## Poisson's ratio, Debye temperature and elastic constant C33 of crystals that contain scandium

This table covers 21 crystals that contain scandium. Listed are Poisson's ratio, Debye temperature and elastic constant C33, calculated at the PET-OMat-S level with UPET 0.3.1. Unlike the other columns, mean atomic mass follows from the formula alone.

| crystal | Poisson's ratio | elastic Debye temperature (K) | mean atomic mass (u) | C33 (GPa) |
|---|---|---|---|---|
| Y4MgScOs2 (R-3m) | 0.401 | 178.7 | 101 | 109.3 |
| ScIn3Pt2 (R3m) | 0.379 | 186.4 | 130 | 116.8 |
| LaScO3 (P-6m2) | 0.357 | 363.3 | 46 | 317.1 |
| CuScO2 (R-3m) | 0.349 | 456.4 | 35 | 370.4 |
| Sc2AlGaN4 (I-4) | 0.323 | 566.3 | 30 | 193.4 |
| LaSc2FeO6 (R3) | 0.319 | 494.8 | 38 | 190.3 |
| ScIn5N6 (P31m) | 0.306 | 392.8 | 59 | 193.2 |
| Sc2Ga3InN6 (R3) | 0.306 | 488.8 | 41 | 245.0 |
| Sc2TeSe (R-3m) | 0.296 | 290.6 | 74 | 112.5 |
| ScInCu (P6_3/mmc) | 0.294 | 300.8 | 74 | 107.8 |
| ScAlAs2 (P4/mmm) | 0.275 | 371.8 | 55 | 142.4 |
| Sc4GaN5 (R-3m) | 0.269 | 706.1 | 32 | 400.6 |
| Sc4Te (P-42_1c) | 0.268 | 311.9 | 61 | 95.2 |
| ScAl5N6 (R3) | 0.265 | 811.4 | 22 | 258.7 |
| ScIn3C3 (P6_3/mmc) | 0.256 | 410.6 | 61 | 155.0 |
| Sc3AlInN5 (R3m) | 0.255 | 696.6 | 35 | 397.8 |
| YSc2Al2N5 (R3m) | 0.251 | 755.4 | 30 | 431.9 |
| Y2Sc2InN5 (R-3m) | 0.235 | 608.8 | 45 | 331.9 |
| LiScCoH5 (P4/nmm) | 0.230 | 565.7 | 14 | 80.6 |
| Sc5In2N7 (I4/mmm) | 0.223 | 684.9 | 39 | 298.3 |
| ScTiN2 (P4/mmm) | 0.213 | 871.2 | 30 | 457.2 |

Elastic constant C33 is highest for ScTiN2 (457.2 GPa) and lowest for LiScCoH5 (80.6 GPa). The table shows a tendency for elastic constant C33 to be higher where Debye temperature is higher. The tendency does not hold for LiScCoH5 and LaScO3. With Debye temperature values of 565.7 K and 363.3 K, the elastic constant C33 of LiScCoH5 is lower: 80.6 GPa against 317.1 GPa. The 10 entries that contain nitrogen have an average elastic constant C33 of 320.8 GPa, compared with 163.4 GPa for all other entries.